# Crystals of space group Pm-3m that contain selenium: minimum optical phonon frequency and lattice parameter a

Here we look at 6 crystals of space group Pm-3m that contain selenium. Their minimum optical phonon frequency and lattice parameter a were calculated in CP2K 2026.2 with PBEsol, and the table below shows the results. The mean atomic mass is included for comparison. It follows from the formula rather than from any calculation.

```
crystal	mean atomic mass (u)	min. optical phonon at Γ (cm⁻¹)	a (Å)
Zn4Se3S	66.3	-182.9	5.2399
Sn4Se3S	93.0	-54.4	5.9759
Pb4Te3Se	161.3	-35.2	6.4524
Ba4Te3Se	126.4	44.0	6.9034
Sr4Te3Se	101.5	50.7	6.5449
Ca4Te3Se	77.8	58.0	6.2297
```

As a rule, though not without exceptions, the crystals whose lattice parameter a is larger are also those whose mean atomic mass is higher. Not every pair follows the trend. Compare Ba4Te3Se and Pb4Te3Se: the lattice parameter a is 6.9034 Å for Ba4Te3Se and 6.4524 Å for Pb4Te3Se, while the mean atomic mass is 126.4 u and 161.3 u, so here the mean atomic mass is lower for the crystal whose lattice parameter a is larger. Going down the group in Ca4Te3Se 6.2297 Å, Sr4Te3Se 6.5449 Å, Ba4Te3Se 6.9034 Å, the lattice parameter a increases from one member to the next. Of all the crystals here, Ba4Te3Se has the largest lattice parameter a (6.9034 Å), while Zn4Se3S has the smallest (5.2399 Å). A negative number in this table of phonon frequencies does not describe a real vibration with a minus sign but an imaginary frequency, and its presence means the structure would not stay in this form.